We calculated the change in volume per atom and distance to the site's neighbours of 7 point defects in crystals that contain lithium with MACE-MPA-0, using MACE 0.3.16. The results are given in the table.

```
crystal     crystal structure                      defect  change in volume (%)  mean distance to neighbours (Å)
Li4PbSe2I2             P4/mmm  Te-doped, cell of 36 atoms                  -1.3                           2.8353
LiBr                rock salt                    12.5% Mn                  -1.0                           2.7271
Li2Ga                    Cmcm  Zn-doped, cell of 36 atoms                   0.2                           2.9006
LiBiO3                   R-3c                     16.7% N                   1.1                           2.1482
Li2FeTe2                P-4m2                     16.7% W                   0.7                           2.6940
SrLi2Nb2O7               Cmcm  Cl-doped, cell of 24 atoms                   6.7                           2.5621
LiFeP                  P4/nmm  Cu-doped, cell of 24 atoms                   1.7                           2.3247
```

There is a tendency for the change in volume per atom to decrease as the distance to the site's neighbours increases. Cl-doped SrLi2Nb2O7 and LiBiO3 with 16.7% N go against this tendency. The distance to the site's neighbours of Cl-doped SrLi2Nb2O7 is larger (2.5621 Å against 2.1482 Å), yet its change in volume per atom is larger (6.7 % against 1.1 %). At 6.7 %, the change in volume per atom of Cl-doped SrLi2Nb2O7 is the largest in the set. The change in volume per atom of Te-doped Li4PbSe2I2 is the smallest, at -1.3 %.